### A table of net spin moment per atom and band gap for crystals that contain fluorine

For 9 crystals that contain fluorine, we calculated the net spin moment per atom and band gap using HSE06 as implemented in the unnamed code, and the results are collected here. We used structures previously relaxed at the r2SCAN level. We list the mean atomic mass for reference. It follows from the formula.

```
crystal  structure  net moment per atom (μB)  band gap (eV)  mean atomic mass (u)
SrMnPF      P4/nmm                     1.211            0.0                  48.1
CaMnPF      P4/nmm                     1.122            0.0                  36.2
ZrMnF6       Fm-3m                     0.625            5.5                  32.5
MnNiF6         R-3                     0.625            3.5                  28.5
In2FeF4     I4/mmm                     0.572            0.0                  51.6
In2CoF4     I4/mmm                     0.429            3.0                  52.1
LiCoF4      P2_1/c                     0.333            2.3                  23.6
In2NiF4     I4/mmm                     0.286            3.3                  52.0
ZrCuF6       Fm-3m                     0.125            0.0                  33.6
```

For In2FeF4 and In2CoF4, the mean atomic mass is almost the same (51.6 u and 52.1 u), while the band gap differs markedly (0.0 eV and 3.0 eV). No clear trend links the mean atomic mass to the band gap within this table.